## Crystals that contain tin: Debye temperature, elastic constant C44, longitudinal speed of sound and elastic constant C13

This table gives calculated values of the Debye temperature, elastic constant C44, longitudinal speed of sound and elastic constant C13 for 14 crystals that contain tin. All calculations were carried out with MACE-MPA-0 in MACE.

| crystal | elastic Debye temperature (K) | C44 (GPa) | longitudinal speed of sound (km/s) | C13 (GPa) |
|---|---|---|---|---|
| Ti3Co3Si2Sn (P-62m) | 447.6 | 95.4 | 6.26 | 143 |
| SnO2 (rutile) | 509.6 | 86.0 | 6.56 | 130 |
| NaLaSn2O6 (P4/mmm) | 490.1 | 61.9 | 6.47 | 99 |
| ZrNi2Sn (P6_3/mmc) | 397.5 | 71.4 | 5.59 | 88 |
| AuPd3SnBi (P3m1) | 113.4 | 8.9 | 2.95 | 77 |
| Hf2SnPb3O9 (P3m1) | 356.1 | 54.2 | 4.79 | 77 |
| Ge3Sn2C (P3m1) | 236.2 | 21.3 | 4.02 | 41 |
| Si11Sn (P3m1) | 471.6 | 35.6 | 7.09 | 39 |
| Si7Sn5 (P3m1) | 283.7 | 23.3 | 4.94 | 39 |
| Si3Sn5 (P3m1) | 202.1 | 14.9 | 3.97 | 39 |
| Be2GeSnBi4 (I-4) | 141.9 | 14.6 | 2.85 | 36 |
| Ge2SnTeSe2 (P3m1) | 170.2 | 13.8 | 2.87 | 22 |
| Na2AgSn (P6_3/mmc) | 186.1 | 11.9 | 3.21 | 15 |
| RbKSn2O3 (R-3m) | 227.5 | 9.8 | 3.27 | 4 |

At the top of the range for Debye temperature is SnO2, with 509.6 K. At the bottom is AuPd3SnBi, with 113.4 K. On the whole, the Debye temperature is higher where the longitudinal speed of sound is higher. The trend does not hold everywhere. Compare AuPd3SnBi and Be2GeSnBi4, with a longitudinal speed of sound of 2.95 km/s and 2.85 km/s respectively. Although AuPd3SnBi has the higher longitudinal speed of sound, its Debye temperature of 113.4 K is lower than the 141.9 K found for Be2GeSnBi4. Of the crystals in the table, 3 contain germanium. Their mean Debye temperature is 182.8 K, whereas that of the rest is 335.0 K.

These results do not show whether each crystal can be made, and a number of them are purely hypothetical.